The work function and density of states near the Fermi level of 9 films that contain molybdenum were calculated with rev-vdW-DF2, using CP2K, and are given in the table. Relaxation of the structures was done earlier, with PBEsol.

| crystal | crystal structure | film | work function (eV) | DOS within 0.2 eV of the Fermi level (states/eV per atom) |
|---|---|---|---|---|
| Ta3MoC2(10-10) | – | 11 Å, Mo at the surface | 3.909 | 0.612 |
| WMo(100) | Cmmm | 6.3 Å | 4.225 | 1.282 |
| MoGe2(001) | Pnma | 4.3 Å | 4.231 | 0.848 |
| MoSiGe(110) | I4mm | 11.5 Å | 4.487 | 0.523 |
| WMoN2(100) | Imm2 | 7.1 Å | 4.695 | 0.638 |
| WMo2(010) | Fmmm | 11.1 Å | 4.801 | 0.771 |
| Ta2Mo2AsP3(010) | Cm | 8.3 Å | 4.875 | 0.598 |
| MoSi3C4(11-20) | P3m1 | 7.7 Å | 4.939 | 0.265 |
| W2MoSi6(100) | C2/m | 5.9 Å | 5.122 | 0.453 |

WMo(100) has the highest density of states near the Fermi level at 1.282 states/eV per atom. MoSi3C4(11-20) has the lowest density of states near the Fermi level at 0.265 states/eV per atom. Crystals with a higher density of states near the Fermi level mostly have a smaller work function, with some exceptions.

MoGe2(001) and Ta3MoC2(10-10) go against this: MoGe2(001) has the higher density of states near the Fermi level (0.848 states/eV per atom against 0.612 states/eV per atom) but the larger work function (4.231 eV against 3.909 eV). The 3 crystals that contain silicon have a mean density of states near the Fermi level of 0.414 states/eV per atom, the rest 0.791 states/eV per atom.